Calculated values of defect formation energy and gap between filled and empty levels for point defects in crystals that contain gallium

The following table contains calculated defect formation energy and gap between filled and empty levels for 8 point defects in crystals that contain gallium. The calculations were done with r2SCAN in VASP 6.6.1.

```json
[
  {"crystal": "ScGaCu2O4", "crystal structure": "P-3m1", "defect": "Ga-on-Sc antisite, cell of 32 atoms", "defect formation energy (eV)": 4.37, "gap between filled and empty levels (eV)": 1.353},
  {"crystal": "RbGaSbH", "crystal structure": "P3m1", "defect": "Ne interstitial, cell of 37 atoms", "defect formation energy (eV)": 0.61, "gap between filled and empty levels (eV)": 1.039},
  {"crystal": "GaBP2", "crystal structure": "R3m", "defect": "P-on-B antisite, cell of 28 atoms", "defect formation energy (eV)": 1.63, "gap between filled and empty levels (eV)": 0.596},
  {"crystal": "Sc3Al3Ga2P8", "crystal structure": "Cmm2", "defect": "Ga-on-P antisite (next to 2 Al, 1 Ga and 1 Sc), cell of 32 atoms", "defect formation energy (eV)": 2.95, "gap between filled and empty levels (eV)": 0.252},
  {"crystal": "GaCuO2", "crystal structure": "R-3m", "defect": "Cu vacancy, cell of 27 atoms", "defect formation energy (eV)": 1.25, "gap between filled and empty levels (eV)": 0.000},
  {"crystal": "Sc2AlGaO6", "crystal structure": "Cm", "defect": "H interstitial, cell of 31 atoms", "defect formation energy (eV)": 1.83, "gap between filled and empty levels (eV)": 0.000},
  {"crystal": "Al4GaSb5", "crystal structure": "Imm2", "defect": "Sb interstitial, cell of 31 atoms", "defect formation energy (eV)": 3.56, "gap between filled and empty levels (eV)": 0.000},
  {"crystal": "Sc3Ga2InN6", "crystal structure": "Cm", "defect": "Ga vacancy (site 2 of 2), cell of 23 atoms", "defect formation energy (eV)": 6.33, "gap between filled and empty levels (eV)": 0.000}
]
```

I find a mean gap between filled and empty levels of 0.084 eV for the 3 crystals that contain aluminium, and 0.598 eV for the rest. The gap between filled and empty levels and the defect formation energy do not appear to be related in any clear way here.

Defect energies refer to neutral defects, with atoms exchanged with the pure elements.